Crystals that contain boron: band gaps

The band gaps given here for 14 crystals that contain boron are computed values. They come from HSE06@PBE calculations carried out with GPAW. The atomic positions and cell shapes were taken from a prior r2SCAN+rVV10 relaxation. The mean atomic mass is derived from the formula of each crystal. It is not an output of the calculations.

```
crystal            mean atomic mass (u)  band gap (eV)
BAs (zinc blende)                  42.9           1.83
InBN2 (Aem2)                       38.4           2.04
InBN2 (C2/m)                       38.4           1.25
InB2N3 (Fmm2)                      29.7           3.23
B2S3 (R-3c)                        23.6           2.17
B6AsN5 (R32)                       17.5           2.31
AlBN2 (Pmm2)                       16.5           3.95
AlBN2 (P-62m)                      16.5           3.91
AlBN2 (P-6m2)                      16.5           3.81
AlBN2 (Amm2)                       16.5           4.34
AlBN2 (C2/m)                       16.5           4.32
AlB3N4 (Imm2)                      14.4           4.17
BN (P-6m2)                         12.4           5.65
BN (zinc blende)                   12.4           5.87
```

Of all crystals listed, BN (zinc blende) has the largest band gap (5.87 eV). InBN2 (C2/m) has the smallest band gap (1.25 eV). In this table, the band gap mostly falls as the mean atomic mass rises. A few crystals may depart from this.

Compare AlBN2 (Amm2) with AlB3N4. The mean atomic mass is 16.5 u for AlBN2 (Amm2) and 14.4 u for AlB3N4. The band gap, however, is 4.34 eV for AlBN2 (Amm2) and 4.17 eV for AlB3N4, so that of AlBN2 (Amm2) is larger. The mean band gap is 2.17 eV for the 3 crystals that contain indium. It is 3.85 eV for all other crystals listed.